Calculated values of Fermi velocities for 15 crystals of two elements are collected in the table. The calculations used r2SCAN in VASP. All structures come from an earlier relaxation with PBE, a different method. The mean atomic mass needs no calculation of the crystal, since the formula fixes it.

```
crystal,mean Fermi velocity (×10⁵ m/s),mean atomic mass (u)
LuAu (CsCl type),7.679,186
AgW3 (P2/m),3.862,165
AuPd (P4/nmm),4.231,152
CuPt (Cmmm),7.971,129
RhRu (CsCl type),4.523,102
NiAg (WC type),3.795,83
MnPd (P4/mmm),8.150,81
SiSn (rock salt),12.991,73
WS3 (ReO3 type),5.256,70
Fe3Pd (Cu3Au type),3.132,68
Nb2C (CdI2 type),3.413,66
NbP (wurtzite),2.620,62
Ti2Ge (R-3m),2.047,56
Li3Hg (Fm-3m),8.343,55
Al3Ni (R-3m),7.355,35
```

At the top of the range, SiSn reaches a Fermi velocity of 12.991 ×10⁵ m/s. At the bottom stands Ti2Ge with 2.047 ×10⁵ m/s. Comparing the mean atomic mass with the Fermi velocity row by row gives no clear pattern. The mean atomic mass hardly separates Ti2Ge (56 u) from Li3Hg (55 u). Their Fermi velocity, however, does: 2.047 ×10⁵ m/s for Ti2Ge and 8.343 ×10⁵ m/s for Li3Hg.